Crystals of space group Cm, computed maximum atomic spin moment, mean nearest-neighbour distance and density

The table lists the maximum atomic spin moment, mean nearest-neighbour distance and density of 12 crystals of space group Cm, calculated with r2SCAN in VASP. Unlike the other columns, the mean atomic mass follows directly from the formula.

\begin{tabular}{lrrrr}
\hline
crystal & max. spin moment of an atom (μB) & mean atomic mass (u) & mean nearest-neighbour distance (Å) & density (g/cm³) \\
\hline
MnHgTe2 & 4.36 & 127.7 & 2.760 & 6.3 \\
MnCdTe2 & 4.38 & 105.6 & 2.762 & 5.2 \\
MnCdSe2 & 4.39 & 81.3 & 2.566 & 5.0 \\
Co3RhRu & 2.06 & 76.2 & 2.556 & 10.2 \\
Hf3VO8 & 1.02 & 59.5 & 1.927 & 7.2 \\
MnCdS2 & 4.36 & 57.9 & 2.444 & 4.1 \\
Lu2TiNbO7 & 0.47 & 54.8 & 1.946 & 6.1 \\
Al4Co2Ni & 0.91 & 40.6 & 2.420 & 5.5 \\
TiCrCN & 2.45 & 31.5 & 2.096 & 5.6 \\
ZrTi2VO8 & 0.99 & 30.5 & 1.863 & 4.0 \\
TiVO4 & 1.03 & 27.1 & 1.820 & 3.9 \\
Ti3VO8 & 0.98 & 26.9 & 1.838 & 3.8 \\
\hline
\end{tabular}

A larger maximum atomic spin moment mostly goes with a larger mean nearest-neighbour distance in this table. TiVO4 has a larger maximum atomic spin moment than Lu2TiNbO7 (1.03 μB against 0.47 μB). Its mean nearest-neighbour distance is nevertheless smaller: 1.820 Å against 1.946 Å.